The values in the table are computed ones: the minimum direct gap and ionisation energy of 6 films with (110) faces, from PBE+D3(BJ) runs in SIESTA 5.4.2. Before these calculations, the structures had already been relaxed with PBE.

```json
[
  {"crystal": "InAs(110)", "crystal structure": "zinc blende", "film": "13.1 Å", "minimum direct gap (eV)": 0.58, "ionisation energy (eV)": 4.81},
  {"crystal": "InCuSe2(110)", "crystal structure": "I-42d", "film": "8.3 Å", "minimum direct gap (eV)": 0.73, "ionisation energy (eV)": 4.94},
  {"crystal": "CsRbSnBr6(110)", "crystal structure": "F-43m", "film": "11.8 Å", "minimum direct gap (eV)": 1.45, "ionisation energy (eV)": 6.32},
  {"crystal": "Ga2O3(110)", "crystal structure": "C2/m", "film": "9.0 Å", "minimum direct gap (eV)": 1.81, "ionisation energy (eV)": 6.77},
  {"crystal": "LiPN2(110)", "crystal structure": "I-42d", "film": "4.8 Å", "minimum direct gap (eV)": 2.79, "ionisation energy (eV)": 5.64},
  {"crystal": "Mg3ZnO4(110)", "crystal structure": "P4/mmm", "film": "10.7 Å", "minimum direct gap (eV)": 2.96, "ionisation energy (eV)": 4.81}
]
```

The largest minimum direct gap belongs to Mg3ZnO4(110) (2.96 eV), the smallest minimum direct gap to InAs(110) (0.58 eV). Knowing the minimum direct gap of a crystal in this table tells you little about its ionisation energy.